Crystals of space group Pmn2_1 that contain silicon compared by lattice parameter a and density of states near the Fermi level

The table lists the lattice parameter a and density of states near the Fermi level of 7 crystals of space group Pmn2_1 that contain silicon, calculated with AM05 in SIESTA.

| crystal | a (Å) | DOS within 0.2 eV of the Fermi level (states/eV per atom) |
|---|---|---|
| ZrVSi2 | 3.69 | 0.658 |
| HfVSi2 | 3.68 | 0.642 |
| TiPtSi2 | 3.54 | 0.353 |
| HfPtSi2 | 4.08 | 0.289 |
| NiPtSi2 | 3.47 | 0.251 |
| CoPtSi2 | 3.40 | 0.232 |
| PdPtSi2 | 3.51 | 0.230 |

The lattice parameter a is largest for HfPtSi2 (4.08 Å) and smallest for CoPtSi2 (3.40 Å). In most of the table, where the lattice parameter a is larger, the density of states near the Fermi level is higher as well. Compare HfPtSi2 (lattice parameter a 4.08 Å, density of states near the Fermi level 0.289 states/eV per atom) with HfVSi2 (lattice parameter a 3.68 Å, density of states near the Fermi level 0.642 states/eV per atom). The lattice parameter a is larger for HfPtSi2, but the density of states near the Fermi level is lower, contrary to the tendency.